### Formation energy and volume per atom of crystals of space group P-3m1

Table below has 10 crystals of space group P-3m1. Columns: formation energy and volume per atom. All values calculated with PBEsol in VASP 6.6.1.

| crystal | formation energy (eV/atom) | volume per atom (Å³) |
|---|---|---|
| NbV2N3 | −1.174 | 9.16 |
| NaCoO2 | −1.351 | 9.45 |
| Ti4Nb2CN5 | −1.518 | 9.82 |
| Co2NiRu3 | 0.276 | 11.98 |
| RhRu5 | −0.002 | 13.34 |
| Rb2BaMgP2O8 | −2.620 | 13.81 |
| TiTaAlC | −0.678 | 13.89 |
| Hf4BS2N | −1.517 | 14.61 |
| CrFeSe2 | −0.227 | 16.10 |
| Ni2HgSn | −0.122 | 16.81 |

Ni2HgSn has the largest volume per atom in the table, 16.81 Å³. NbV2N3 has the smallest, 9.16 Å³. Sorting by volume per atom says little about formation energy here.

Mean volume per atom for the 3 crystals that contain nitrogen: 11.20 Å³. For the rest: 13.63 Å³. Close in volume per atom, not in formation energy. Rb2BaMgP2O8: 13.81 Å³ and −2.620 eV/atom. TiTaAlC: 13.89 Å³ and −0.678 eV/atom.

Whether each of these crystals can be made is open. These calculations don't answer it, and some crystals exist only on paper.